**Minimum direct gaps of crystals that contain tin**

For 13 crystals that contain tin, the minimum direct gaps were calculated with LDA using FLEUR MaX-R8.1, and the results are collected in the table below. Before these calculations, all structures were relaxed using PBE. No calculation was needed for the mean atomic mass, which is obtained from the formula.

```
crystal,structure,mean atomic mass (u),minimum direct gap (eV)
Sn3N4,Fd-3m,58.9,0.183
NaSnIBr2,P4/mmm,85.7,0.189
Ge2SnN4,Imma,45.7,0.450
SnPbB12,P4/mmm,32.5,0.760
SrCaSn2O6,P4/mmm,46.1,1.094
Rb2Sn2O3,R-3m,65.2,1.152
SnPbO3,P4mm,74.8,1.584
SnPbO3,Amm2,74.8,1.659
SrSnO3,Pnma,50.9,1.697
Ba2ZrSnO6,P4/mmm,58.1,2.150
Si4SnC5,P3m1,29.1,2.186
CaSnO2,R3m,47.7,2.308
BaHf2SnO6,P4/mmm,70.9,3.090
```

- No clear trend links the mean atomic mass to the minimum direct gap in these results.
- The 8 crystals that contain oxygen have a mean minimum direct gap of 1.842 eV, compared with 0.754 eV for the others.
- The minimum direct gap ranges from 0.183 eV for Sn3N4 to 3.090 eV for BaHf2SnO6.
- The mean atomic mass hardly distinguishes Sn3N4 from Ba2ZrSnO6, with 58.9 u against 58.1 u. The minimum direct gap, by contrast, is 0.183 eV for Sn3N4 and 2.150 eV for Ba2ZrSnO6.